Computed effective electron mass and band gap for crystals that contain lanthanum

The effective electron mass and band gap of 14 crystals that contain lanthanum were computed with LAK in VASP. The table collects the results. All structures were first relaxed with PBEsol.

| crystal | structure | electron mass (mₑ) | band gap (eV) |
|---|---|---|---|
| LaScO3 | P3m1 | 1.03 | 4.130 |
| LaAs3O8 | Cm | 1.36 | 2.703 |
| La8TeSe2SO8 | C2/m | 0.88 | 2.653 |
| LaLuTa2O8 | P2 | 1.91 | 4.646 |
| RbLaMg4As4 | P2/m | 0.48 | 1.481 |
| NaLa2FeO6 | R-3 | 1.96 | 1.498 |
| La2ScAlO6 | P4/mmm | 0.58 | 3.532 |
| LaCo3B4O12 | R32 | 2.25 | 2.038 |
| RbLaO2 | R-3m | 0.66 | 3.806 |
| La2MgO4 | I4/mmm | 0.56 | 3.020 |
| La2ScAlO6 | Fm-3m | 0.58 | 3.825 |
| La2YAlO6 | P4/mmm | 0.63 | 2.306 |
| SrLa2TiO6 | R32 | 1.15 | 2.466 |
| LaYGa2O6 | I-42m | 0.75 | 4.260 |

In this set, the band gap does not follow the effective electron mass in any clear way. The effective electron mass ranges from 0.48 mₑ for RbLaMg4As4 to 2.25 mₑ for LaCo3B4O12.